This table covers 9 crystals that contain germanium. Their density of states near the Fermi level, mean nearest-neighbour distance and density were calculated with vdW-DF3-opt1 using Quantum ESPRESSO.

| crystal | structure | DOS within 0.2 eV of the Fermi level (states/eV per atom) | mean nearest-neighbour distance (Å) | density (g/cm³) |
|---|---|---|---|---|
| ZrCoGe2 | P4/nmm | 0.519 | 2.537 | 7.81 |
| LaAlGe | P-6m2 | 0.217 | 2.749 | 5.73 |
| TaW2Ge6 | C222 | 0.378 | 2.632 | 11.82 |
| Zr2TaGe6 | C222 | 0.312 | 2.711 | 8.62 |
| Sc2GeTe | R-3m | 0.183 | 2.770 | 5.34 |
| Ni2SiGe | P2_1 | 0.381 | 2.355 | 7.49 |
| ZrNiGe2 | P4/nmm | 0.637 | 2.557 | 7.72 |
| Ge2Sb2Te5 | P-3m1 | 0.110 | 2.942 | 6.37 |
| In2Ge2Te5 | P-3m1 | 0.273 | 2.893 | 6.49 |

Crystals with a higher density tend to have a higher density of states near the Fermi level as well. Compared with ZrNiGe2, TaW2Ge6 has a higher density, 11.82 g/cm³ against 7.72 g/cm³. Even so, its density of states near the Fermi level of 0.378 states/eV per atom is lower than that of ZrNiGe2, 0.637 states/eV per atom. Another exception is formed by Zr2TaGe6 and Ni2SiGe, since Zr2TaGe6 combines the higher density (8.62 g/cm³, versus 7.49 g/cm³ for Ni2SiGe) with a density of states near the Fermi level that is lower (0.312 states/eV per atom, versus 0.381 states/eV per atom). In this set the density is highest for TaW2Ge6 (11.82 g/cm³) and lowest for Sc2GeTe (5.34 g/cm³).